We calculate the longitudinal speed of sound, elastic constant C12, minimum optical phonon frequency and Debye temperature of 10 crystals of space group I-4. We use SevenNet-l3i5 and run the calculations in SevenNet. The table below shows the results.

```
crystal	longitudinal speed of sound (km/s)	C12 (GPa)	min. optical phonon at Γ (cm⁻¹)	elastic Debye temperature (K)
Ga2CuAuSe4	3.6	49.57	17.6	190.24
CdHg4Te4Se	2.7	26.34	19.4	132.76
ZnHg4Te4Se	2.8	27.78	22.0	141.66
ScAlCdTe4	2.8	17.48	43.6	153.45
AlInCu2Te4	3.6	38.94	52.7	201.63
ZnIn2S4	3.7	28.51	77.6	231.85
Mg4NbInO8	5.7	69.56	99.8	389.03
HfGe2SnO8	6.2	169.35	109.4	447.34
YNbGe2O8	6.9	157.62	134.1	505.78
Si4GeC5	9.9	108.62	240.7	864.32
```

The table shows a trend. The minimum optical phonon frequency is usually higher in crystals whose Debye temperature is higher. An exception is Ga2CuAuSe4 against ZnHg4Te4Se. Its Debye temperature is higher (190.24 K against 141.66 K), yet its minimum optical phonon frequency is lower (17.6 cm⁻¹ against 22.0 cm⁻¹). The minimum optical phonon frequency of Si4GeC5 is 240.7 cm⁻¹. This is the highest value here. The lowest value belongs to Ga2CuAuSe4, at 17.6 cm⁻¹.